**Films with (11-20) faces: minimum direct gap and electron affinity**

The following table contains calculated values of the minimum direct gap and electron affinity for 15 films with (11-20) faces. The calculations were carried out in the unnamed code with HSE06.

| crystal | crystal structure | film | minimum direct gap (eV) | electron affinity (eV) |
|---|---|---|---|---|
| ScInS2(11-20) | P6_3/mmc | 3.7 Å | 3.10 | 2.99 |
| CsIBr2(11-20) | R-3m | 9.6 Å | 2.95 | 3.73 |
| Mg3N2(11-20) | R-3c | 10.8 Å | 1.37 | 1.92 |
| SrMg2As2(11-20) | P-3m1 | 13.2 Å | 1.92 | 2.71 |
| CdCN2(11-20) | R-3m | 8.8 Å | 3.34 | 2.26 |
| ScInSe2(11-20) | R3m | 3.8 Å | 2.66 | 3.24 |
| In2O3(11-20) | R-3c | 11.0 Å | 2.01 | 5.54 |
| RbGaSbH(11-20) | P3m1 | 8.7 Å | 2.26 | 2.40 |
| In2S3(11-20) | R-3c | 13.1 Å | 1.39 | 5.48 |
| BaAgP(11-20) | P6_3/mmc | 6.6 Å | 0.71 | 3.18 |
| GaCdSbSe(11-20) | R3m | 6.5 Å | 1.68 | 4.00 |
| ZnSiO3(11-20) | R-3 | 9.5 Å | 4.76 | 3.47 |
| CaSnO3(11-20) | R-3 | 11.0 Å | 3.97 | 3.31 |
| Zn2Cd3Te3S2(11-20) | R3m | 4.3 Å | 3.06 | 3.10 |
| ZnTe(11-20) | P6_422 | 7.1 Å | 1.33 | 3.86 |

No consistent connection is found between the minimum direct gap and the electron affinity of the crystals listed. ZnSiO3(11-20) is found to have the largest minimum direct gap in the table (4.76 eV), while BaAgP(11-20) has the smallest (0.71 eV).